# Crystals of space group R-3 that contain oxygen: density, band gap and volume per atom

Below you will find 12 crystals of space group R-3 that contain oxygen, together with their density, band gap and volume per atom. These numbers were calculated using VASP 6.6.1 and PBEsol. Only the mean atomic mass column was not calculated in this way: it is taken from the formula.

```
crystal    density (g/cm³)  mean atomic mass (u)  band gap (eV)  volume per atom (Å³)
Li8WO6                 4.4                    22          0.000                  8.49
LaCuC2O6               4.6                    32          1.146                 11.71
NaY2FeO6               5.0                    35          0.759                 11.62
Ga2O3                  6.1                    37          2.669                 10.20
CuBiC2O6               5.7                    39          1.059                 11.40
CaLa2TiO6              5.7                    46          3.238                 13.40
Ba2Zr7O16              6.0                    47          3.770                 13.04
LiTa2AgO6              8.4                    57          1.852                 11.37
Ir3RuO8               11.6                    67          0.000                  9.58
LuSbO3                 7.9                    69          2.769                 14.45
Ba3WO6                 6.4                    69          3.047                 18.08
Ir3WO8                12.5                    74          0.000                  9.82
```

The largest volume per atom in this table is that of Ba3WO6, 18.08 Å³, while the smallest is that of Li8WO6, 8.49 Å³. As a rule, crystals with a larger volume per atom also have a larger band gap, though there are exceptions. Compared with Ga2O3, NaY2FeO6 has the larger volume per atom (11.62 Å³ against 10.20 Å³), yet its band gap of 0.759 eV is smaller than the 2.669 eV of Ga2O3. It is worth remembering that not all of these crystals need to be makeable, and calculations of this kind cannot tell us which are. Some exist only on paper.